### Crystals of space group P4mm: volume per atom and density

We calculated the volume per atom and density of 7 crystals of space group P4mm with PBE in the unnamed plane-wave code, and the results are listed below. The mean atomic mass is included for reference and follows from the formula alone.

| crystal | volume per atom (Å³) | mean atomic mass (u) | density (g/cm³) |
|---|---|---|---|
| TeO4 | 11.60 | 38 | 5.5 |
| CrCdB3 | 11.60 | 39 | 5.6 |
| ScGa3N2 | 17.82 | 47 | 4.4 |
| KNaBe3 | 19.13 | 18 | 1.5 |
| RbVSe3 | 28.88 | 75 | 4.3 |
| Ca3Si2N | 29.36 | 32 | 1.8 |
| GaS5 | 39.52 | 38 | 1.6 |

As a rule of thumb, the volume per atom tends to be smaller where the density is higher. There are exceptions. Ca3Si2N goes against this: its density is higher than that of KNaBe3 (1.8 g/cm³ against 1.5 g/cm³), yet its volume per atom is larger (29.36 Å³ against 19.13 Å³). Why is Ca3Si2N denser than KNaBe3 when it has the larger volume per atom? Its atoms weigh more on average, 32 u against 18 u. Density is the mean atomic mass divided by the volume per atom, and the difference in mass is large enough to outweigh the difference in volume.

PBE usually gives volumes slightly larger than measured, and so densities slightly too low.